We calculated the density, mean nearest-neighbour distance and shear modulus of 9 crystals of space group C2 with PET-OMAD-S. The calculations were run in UPET, and the results are collected in the table below. Whether all of these crystals can be prepared is not something these calculations can answer. Some are known only from calculations.

| crystal | density (g/cm³) | mean nearest-neighbour distance (Å) | shear modulus (GPa) |
|---|---|---|---|
| TeSe5 | 5.72 | 2.4847 | 23.3 |
| AlIn3Sb2As2 | 5.34 | 2.5885 | 23.5 |
| Ge4Sn5PbC2 | 6.36 | 2.4514 | 25.7 |
| TaSi5Ge6 | 4.76 | 2.4134 | 27.1 |
| AlIn4SbAs2P2 | 5.06 | 2.5124 | 27.3 |
| Si6GeSn4C | 4.50 | 2.3243 | 35.1 |
| TiNbSi3Ge | 5.68 | 2.5589 | 109.1 |
| TiVSi3Ge | 5.22 | 2.5078 | 110.7 |
| TiTaSi3Ge | 7.37 | 2.5481 | 112.1 |

Sorting the table by the mean nearest-neighbour distance leaves the shear modulus without any clear pattern. The shear modulus ranges from 23.3 GPa for TeSe5 to 112.1 GPa for TiTaSi3Ge.